### Crystals that contain phosphorus and their formation energy, density, minimum direct gap and mean nearest-neighbour distance

What we had here were 13 crystals that contain phosphorus, and for each of them we calculated the formation energy, density, minimum direct gap and mean nearest-neighbour distance with PBE+D3, using SIESTA.

```
crystal    structure  formation energy (eV/atom)  density (g/cm³)  minimum direct gap (eV)  mean nearest-neighbour distance (Å)
Al7BP8           R3m                      -0.512            2.355                      1.0                                2.304
Mg3AsP          Pmm2                      -0.578            2.591                      1.2                                2.619
P2O5            Fdd2                      -1.806            2.697                      5.2                                1.532
Al2BAsP2       I-4m2                      -0.295            3.046                      0.8                                2.245
Al4SbAsP2         Cm                      -0.437            3.228                      0.9                                2.434
Al2InAsP2      I-4m2                      -0.457            3.628                      1.8                                2.438
AlGa5P6           Cm                      -0.462            3.725                      1.4                                2.380
AlGaInP3          Cm                      -0.418            3.736                      1.1                                2.411
AlGaIn2P4         Cm                      -0.359            3.987                      1.1                                2.426
Ga3InAsP3       Amm2                      -0.364            4.458                      0.8                                2.418
InCuP2O6          C2                      -1.496            4.636                      0.3                                1.707
PI3              R-3                      -0.626            4.955                      1.9                                2.713
Ag3PO3           R3c                      -0.825            6.909                      1.5                                1.941
```

For density, the range ran from 2.355 g/cm³ for Al7BP8 up to 6.909 g/cm³ for Ag3PO3. The densities and formation energies in the table did not line up in any clear way. When we split the table, the 3 crystals that contain oxygen averaged a density of 4.747 g/cm³ and the rest one of 3.571 g/cm³.